Calculated band gap, mean nearest-neighbour distance and density of 14 crystals of space group R-3m that contain potassium are given below. Method: PBEsol. Program: VASP 6.6.1. The mean atomic mass is not a calculated result. It follows from the formula.

```
crystal     band gap (eV)  mean atomic mass (u)  mean nearest-neighbour distance (Å)  density (g/cm³)
K3NaCrCl6           0.000                 36.82                               2.6751            2.167
K4PCl               0.000                 37.14                               3.1761            1.651
K                   0.000                 39.10                               4.6192            0.914
RbKMn2O3            0.000                 40.35                               2.1859            2.867
KRhO2               1.286                 43.50                               2.2079            5.830
K4TaGaCl12          1.420                 46.25                               2.5286            2.829
K4NbBiCl12          0.697                 49.09                               2.6682            2.746
KCu6AgO4            1.027                 49.35                               1.9065            5.440
KLaO2               3.749                 52.50                               2.5427            4.788
K4CuAs2             0.000                 52.83                               2.8918            2.533
KGdO2               3.114                 57.09                               2.4440            5.807
KLaS2               2.536                 60.53                               2.9663            3.567
KLaSe2              2.168                 83.99                               3.0800            4.448
KLaTe2              1.527                108.30                               3.2838            4.772
```

The series KLaO2 3.749 eV, KLaS2 2.536 eV, KLaSe2 2.168 eV, KLaTe2 1.527 eV replaces one element by the next below it in its group. The band gap falls at each step. The table shows a tendency toward a larger band gap in crystals with a higher density. KRhO2 and KLaS2 depart from this. The density of KRhO2 is higher (5.830 g/cm³ against 3.567 g/cm³), but its band gap is smaller (1.286 eV against 2.536 eV). Compared with KLaSe2, KCu6AgO4 too has the higher density (5.440 g/cm³ against 4.448 g/cm³) but a band gap that is smaller (1.027 eV against 2.168 eV).